The band gaps of crystals that contain mercury compared

For this exercise we take 15 crystals that contain mercury and tabulate their band gaps, values that were calculated with LAK using VASP. The crystal structures used here had been relaxed beforehand with another method, r2SCAN. Unlike the other columns, the mean atomic mass needs no calculation of this kind, since it follows from the formula.

```
crystal       structure  mean atomic mass (u)  band gap (eV)
InHgPt              R3m                170.16          0.000
HgPbTe2            R-3m                165.75          0.000
Hg5Te4S             R3m                154.54          0.000
CdHgAs4          P222_1                102.11          0.000
Hg3P2             Pn-3m                132.74          0.000
HgPt2Te3          P-3m1                162.26          0.000
Hg3Te2S           P-3m1                148.17          0.000
Cu2HgSnSe2S2       Fmm2                 83.56          0.189
HgPb2S3            Immm                118.53          0.376
MgHg2Te3          I-4m2                134.71          0.516
AlAgHg2Te4        I-42m                130.80          0.565
ZnHgS2              R3m                 82.52          1.103
ZnHgS2            P-4m2                 82.52          1.238
ZnBeHgTe3            Cm                109.63          1.453
ZnCd2HgS4            P1                 77.38          1.506
```

There is a general tendency for the mean atomic mass to be lower in crystals whose band gap is larger, even if not every pair follows it. MgHg2Te3 and CdHgAs4 go against this tendency. MgHg2Te3 has the larger band gap (0.516 eV against 0.000 eV), yet its mean atomic mass is higher: 134.71 u against 102.11 u. Taking the 4 crystals that contain zinc as one group, we find a mean band gap of 1.325 eV, and for all other crystals 0.150 eV.